For 9 crystals that contain lead, the formation energy and volume per atom were calculated with PBEsol, using VASP. The results are given in the table below. The mean atomic mass is taken from the formula of each crystal and was not calculated.

```
crystal              formation energy (eV/atom)  mean atomic mass (u)  volume per atom (Å³)
GeSnPb3C3 (R3m)                            1.11                106.12                  20.6
SiGe4Pb3 (P3m1)                            0.29                117.53                  28.7
Li4InAgPb2 (R-3m)                         −0.28                 83.11                  18.7
HgPb4Te5 (C2/m)                           −0.29                166.74                  32.2
ZnCdPb10Te12 (C2/m)                       −0.32                157.54                  32.0
Li2SnPb (Heusler)                         −0.33                 84.95                  20.9
Pb3Te2S (I4/mmm)                          −0.38                151.48                  31.0
PbI2 (rutile)                             −0.78                153.67                  45.0
TiPb3O6 (P4/mmm)                          −1.60                 76.55                  13.6
```

At the upper end of the formation energy values is GeSnPb3C3, with 1.11 eV/atom. At the lower end is TiPb3O6, with −1.60 eV/atom. No consistent pattern links the formation energy to the volume per atom here.

Whether all of these crystals can be made is not something these calculations can tell. Some of them are known only on paper.